Here you find calculated density of states near the Fermi level and mean nearest-neighbour distance for 8 crystals of four elements. The method is LDA, and the program is VASP 6.6.1. Note the difference: the mean atomic mass is not computed. It is fixed by the formula.

```
crystal     structure  DOS within 0.2 eV of the Fermi level (states/eV per atom)  mean atomic mass (u)  mean nearest-neighbour distance (Å)
NbNiWMo         F-43m                                                      1.222                107.85                               2.6670
YCoTeSe          P3m1                                                      0.684                 88.60                               2.5739
ScNbCo2Sn2        R3m                                                      1.145                 82.19                               2.5340
AlCoTeSe         P3m1                                                      0.631                 73.12                               2.5068
Ni2AuPtSi2       P3m1                                                      0.360                 94.27                               2.3050
TiTa2CN2         Amm2                                                      0.487                 74.97                               2.0556
Mn6ZnGaN2       Fm-3m                                                      0.923                 49.27                               1.9991
NiHgPd2O4        C2/m                                                      0.446                 67.01                               1.9439
```

The mean nearest-neighbour distance spans from 1.9439 Å for NiHgPd2O4 to 2.6670 Å for NbNiWMo. As a rule, a larger mean nearest-neighbour distance comes with a higher mean atomic mass. There may be exceptions. Take ScNbCo2Sn2 and Ni2AuPtSi2. The mean nearest-neighbour distance of ScNbCo2Sn2 is larger (2.5340 Å vs. 2.3050 Å), but its mean atomic mass is lower (82.19 u vs. 94.27 u). This goes against the trend.